# Calculated defect formation energy and outward shift of the neighbours of point defects in crystals that contain arsenic

The defect formation energy and outward shift of the neighbours listed here for 13 point defects in crystals that contain arsenic are calculated values (MACE-MPA-0, MACE 0.3.16).

| crystal | crystal structure | defect | defect formation energy (eV) | mean outward shift of neighbours (Å) |
|---|---|---|---|---|
| In7As5P2 | R3m | As-on-P antisite (site 2 of 2), cell of 42 atoms | −0.11 | 0.074 |
| GaInAsP | Pmm2 | As-on-P antisite, cell of 32 atoms | 0.04 | 0.079 |
| GaInAs2 | R3m | In-on-Ga antisite (site 1 of 2), cell of 32 atoms | 0.17 | 0.115 |
| In2SbAs | R-3m | As vacancy, cell of 27 atoms | 0.32 | 0.359 |
| GaIn2SbAs2 | P3m1 | Sb-on-Ga antisite (next to 3 As and 1 Sb), cell of 36 atoms | 0.89 | 0.185 |
| GaIn3As4 | P-43m | In-on-As antisite, cell of 32 atoms | 1.47 | 0.090 |
| GaInAsN | R3m | As-on-Ga antisite, cell of 28 atoms | 1.49 | −0.017 |
| BAs | I-4m2 | B-on-As antisite, −0.8% biaxial strain in the (001) plane, cell of 32 atoms | 1.52 | −0.206 |
| AlIn5As6 | P3m1 | In vacancy (site 5 of 5), cell of 35 atoms | 2.27 | −0.342 |
| TaAs2 | C2/m | As vacancy (5-fold site), −0.8% biaxial strain in the (010) plane, cell of 35 atoms | 2.54 | 0.053 |
| CaCo2As2 | I4/mmm | Ca vacancy, cell of 24 atoms | 2.58 | 0.000 |
| AlInAsP | Pm | P vacancy (site 1 of 3), cell of 23 atoms | 2.82 | −0.176 |
| Nb4AsP3 | Pmm2 | Nb vacancy (site 1 of 4), cell of 31 atoms | 3.03 | −0.036 |

No crystal in the table exceeds the As vacancy in In2SbAs in outward shift of the neighbours (0.359 Å), and none falls below the In vacancy in AlIn5As6 (−0.342 Å). On the whole, the defect formation energy is lower for crystals whose outward shift of the neighbours is larger. An exception: the Sb-on-Ga antisite in GaIn2SbAs2 has a larger outward shift of the neighbours than the As-on-P antisite in In7As5P2 (0.185 Å against 0.074 Å), yet its defect formation energy is higher (0.89 eV against −0.11 eV).